### Results for point defects in crystals that contain silicon: change in volume per atom and distance to the site's neighbours

The values below are change in volume per atom and distance to the site's neighbours of 16 point defects in crystals that contain silicon, computed with PET-OMat-S as implemented in UPET.

\begin{tabular}{lrrrr}
\hline
crystal & crystal structure & defect & change in volume (\%) & mean distance to neighbours (Å) \\
\hline
SiO2 & C2/c & P-doped, cell of 24 atoms & 10.80 & 2.20 \\
Si2GeN4 & Pm & 12.5\% Sb & 4.05 & 2.00 \\
MoSiC2 & P3m1 & Sb-doped, cell of 32 atoms & 2.92 & 2.10 \\
Ti2CoNiSi2 & Pmn2\_1 & 25\% Hf & 2.91 & 2.78 \\
TiFe4Si3 & P4/mmm & As-doped, cell of 32 atoms & 0.98 & 2.41 \\
RuSi & CsCl type & 6.25\% Pd & 0.90 & 2.60 \\
FeCo2Si & Heusler & Ge-doped, cell of 32 atoms & 0.83 & 2.48 \\
SiGe & C2/c & Ga-doped, cell of 32 atoms & 0.64 & 2.43 \\
Zr5Si3 & P6\_3/mcm & Al-doped, cell of 48 atoms & 0.43 & 2.96 \\
Si2Ge7Sn & R3m & 16.7\% Ga & 0.41 & 2.49 \\
NiMoSi & half-Heusler & Fe-doped, cell of 24 atoms & -0.42 & 2.41 \\
ScInSi2O7 & C2 & Zn-doped, cell of 44 atoms & -0.56 & 2.19 \\
TiWSi2Ge2 & F222 & 25\% V & -0.82 & 2.86 \\
Ni4Si3Ge & R3 & 12.5\% Fe & -0.99 & 2.61 \\
Cu2HgSiTe4 & I-42m & Zn-doped, cell of 40 atoms & -1.05 & 2.71 \\
Si2GeSnO8 & Immm & Ga-doped, cell of 48 atoms & -1.06 & 1.97 \\
\hline
\end{tabular}

No clear tendency links the distance to the site's neighbours of these crystals to their change in volume per atom. The largest change in volume per atom in the table belongs to P-doped SiO2 (10.80 %), the smallest to Ga-doped Si2GeSnO8 (−1.06 %).